### Computed minimum direct gaps for a set of crystals that contain magnesium

For 7 crystals that contain magnesium, the minimum direct gaps were calculated with HISS using the unnamed plane-wave code, and the results are gathered in the following table. The crystal structures used in these calculations had previously been relaxed with HSE06. The column of mean atomic masses stands apart from the rest, as these values follow from the formula rather than from the calculations.

```
crystal           mean atomic mass (u)  minimum direct gap (eV)
Mg2V2O7 (C2/m)                      24                    5.051
MgGeS3 (R-3)                        39                    2.421
MgNiO3 (R-3)                        26                    3.952
SrMg2As2 (P-3m1)                    57                    2.734
MgGeO3 (R-3)                        29                    7.331
MgGeSe3 (R-3)                       67                    1.134
MgZrO3 (Imma)                       33                    5.678
```

Within this set, MgGeO3 has the largest minimum direct gap, at 7.331 eV, whereas MgGeSe3 has the smallest minimum direct gap, at 1.134 eV. In most cases, a crystal whose mean atomic mass is higher than that of another has the smaller minimum direct gap of the two, though some pairs depart from this pattern. An exception can be seen in MgGeO3 compared with Mg2V2O7, since MgGeO3 has a higher mean atomic mass (29 u as opposed to 24 u) but a larger minimum direct gap (7.331 eV as opposed to 5.051 eV). The mean minimum direct gap is 5.503 eV among the 4 crystals that contain oxygen and 2.096 eV among those that do not. Each step down the group in the series MgGeO3 7.331 eV, MgGeS3 2.421 eV, MgGeSe3 1.134 eV brings a decrease in the minimum direct gap.